For 10 crystals that contain indium, we calculated the density, band gap and volume per atom with r2SCAN, using the unnamed code. The results are given below. Mean atomic masses are obtained from the formula and are not results of the calculations.

```
crystal            mean atomic mass (u)  density (g/cm³)  band gap (eV)  volume per atom (Å³)
Al2In2As3P (Amm2)                  67.4             4.51          1.376                 24.83
In2S3 (C2/m)                       65.2             4.52          0.925                 23.91
YInB2N4 (Cm)                       35.2             4.70          1.075                 12.42
AlGa2InSbAs3 (Pm)                  78.5             5.09          0.664                 25.62
In5As2P2N (R3m)                    80.0             5.39          0.000                 24.66
GaInAsN (Pmc2_1)                   68.4             6.08          0.000                 18.67
YAlInN3 (P3m1)                     45.5             6.37          1.996                 11.84
InAgSe2 (P4/nmm)                   95.2             6.95          0.000                 22.73
GaInN2 (P4/nmm)                    53.1             7.91          1.181                 11.15
In2Cu3Ag (P3m1)                    88.0             8.82          0.000                 16.56
```

Crystals with a larger band gap tend to have a lower mean atomic mass. The trend does not hold for Al2In2As3P and YInB2N4. Although the band gap of Al2In2As3P is larger (1.376 eV compared with 1.075 eV), its mean atomic mass is higher, at 67.4 u against 35.2 u. The 3 crystals that contain aluminium have a mean band gap of 1.345 eV, compared with 0.454 eV for the others.